# Work function and density of states near the Fermi level for films with (11-20) faces

We start from a table of 12 films with (11-20) faces. For each one it gives the work function and density of states near the Fermi level, as calculated with PBEsol in VASP 6.6.1.

| crystal | crystal structure | film | work function (eV) | DOS within 0.2 eV of the Fermi level (states/eV per atom) |
|---|---|---|---|---|
| Au5Pd3Pt2(11-20) | – | 7 Å, Pt at the surface | 5.2 | 0.961 |
| IrRu(11-20) | WC type | 9.5 Å | 4.8 | 1.375 |
| InCuO2(11-20) | R3m | 5.1 Å | 4.7 | 0.469 |
| Cd2SnTeSe2(11-20) | P3m1 | 6.3 Å | 4.6 | 0.299 |
| RhMo(11-20) | WC type | 6.9 Å | 4.3 | 1.234 |
| CaAl2Si2(11-20) | P-3m1 | 6.2 Å | 4.2 | 0.287 |
| NbN(11-20) | – | 7 Å, Nb at the surface | 4.1 | 0.550 |
| Nb2CN(11-20) | P-6m2 | 6.0 Å | 4.0 | 0.647 |
| CaSi2(11-20) | CdI2 type | 7.7 Å | 3.9 | 0.368 |
| TiO(11-20) | WC type | 7.0 Å | 3.8 | 0.869 |
| Sc2Hf3B10(11-20) | – | 8 Å, Sc at the surface | 3.7 | 0.385 |
| TiWC(11-20) | P3m1 | 6.0 Å | 3.7 | 0.883 |

In this table, the work function and the density of states near the Fermi level show no clear relation.